Table of Young's modulus, minimum optical phonon frequency and volume per atom: crystals of two elements

Below are Young's modulus, minimum optical phonon frequency and volume per atom for 10 crystals of two elements. The values come from PET-MAD-S 1.6 calculations run in UPET. Unlike the other columns, the mean atomic mass needs no calculation. The formula fixes it.

```json
[
  {"crystal": "BN (wurtzite)", "Young's modulus (GPa)": 839, "mean atomic mass (u)": 12, "min. optical phonon at Γ (cm⁻¹)": 463, "volume per atom (Å³)": 5.89},
  {"crystal": "Al2Pd (antifluorite)", "Young's modulus (GPa)": 83, "mean atomic mass (u)": 53, "min. optical phonon at Γ (cm⁻¹)": 233, "volume per atom (Å³)": 17.26},
  {"crystal": "Ta4Cu3 (P6/mmm)", "Young's modulus (GPa)": 263, "mean atomic mass (u)": 131, "min. optical phonon at Γ (cm⁻¹)": 110, "volume per atom (Å³)": 15.18},
  {"crystal": "Nb2Mo3 (I4/mmm)", "Young's modulus (GPa)": 170, "mean atomic mass (u)": 95, "min. optical phonon at Γ (cm⁻¹)": 101, "volume per atom (Å³)": 16.64},
  {"crystal": "Si7Ge5 (Cm)", "Young's modulus (GPa)": 126, "mean atomic mass (u)": 47, "min. optical phonon at Γ (cm⁻¹)": 70, "volume per atom (Å³)": 21.18},
  {"crystal": "NaIn3 (Cu3Au type)", "Young's modulus (GPa)": 37, "mean atomic mass (u)": 92, "min. optical phonon at Γ (cm⁻¹)": 65, "volume per atom (Å³)": 25.12},
  {"crystal": "Si5Sn (Amm2)", "Young's modulus (GPa)": 118, "mean atomic mass (u)": 43, "min. optical phonon at Γ (cm⁻¹)": 62, "volume per atom (Å³)": 22.32},
  {"crystal": "Al2In (CdI2 type)", "Young's modulus (GPa)": 32, "mean atomic mass (u)": 56, "min. optical phonon at Γ (cm⁻¹)": 51, "volume per atom (Å³)": 19.16},
  {"crystal": "Li9Ge4 (P6_3/mmc)", "Young's modulus (GPa)": 63, "mean atomic mass (u)": 27, "min. optical phonon at Γ (cm⁻¹)": 36, "volume per atom (Å³)": 15.55},
  {"crystal": "Hg2B (rutile)", "Young's modulus (GPa)": 61, "mean atomic mass (u)": 137, "min. optical phonon at Γ (cm⁻¹)": -168, "volume per atom (Å³)": 18.76}
]
```

The table shows a tendency: a higher minimum optical phonon frequency goes mostly with a higher Young's modulus. Against the trend, Al2Pd has a higher minimum optical phonon frequency than Nb2Mo3, 233 cm⁻¹ against 101 cm⁻¹, and a Young's modulus that is lower, 83 GPa against 170 GPa. Likewise, NaIn3 does not follow the rule when set against Li9Ge4. Its minimum optical phonon frequency is higher (65 cm⁻¹ against 36 cm⁻¹), but its Young's modulus is lower (37 GPa against 63 GPa).

In this table, a negative frequency marks an imaginary mode. Such a mode means that the structure is not stable in this form.